# Computed degree of spin polarisation near the Fermi level and volume per atom of crystals of the CsCl type

Below are degree of spin polarisation near the Fermi level and volume per atom for 9 crystals of the CsCl type. Every value comes from r2SCAN+rVV10 calculations done in VASP 6.6.1.

```
crystal  degree of spin polarisation (%)  volume per atom (Å³)
CoNi                               74.47                10.842
FeNi                               78.00                11.334
CoPd                               77.43                13.586
CoPt                               77.30                13.703
FePd                               72.86                13.912
TiCu                               12.12                14.290
VPt                                47.62                15.003
MnAg                               35.98                16.396
TiAu                               21.66                17.137
```

Set side by side, volume per atom and degree of spin polarisation near the Fermi level mostly run against each other, a larger volume per atom going with a lower degree of spin polarisation near the Fermi level. An exception is CoPd against CoNi. Its volume per atom is larger (13.586 Å³ against 10.842 Å³), yet its degree of spin polarisation near the Fermi level is higher (77.43 % against 74.47 %).

Also off the trend are MnAg and TiCu. The volume per atom of MnAg is larger (16.396 Å³ against 14.290 Å³), while its degree of spin polarisation near the Fermi level is higher than that of TiCu (35.98 % against 12.12 %). The highest degree of spin polarisation near the Fermi level in the table belongs to FeNi (78.00 %), the lowest degree of spin polarisation near the Fermi level to TiCu (12.12 %).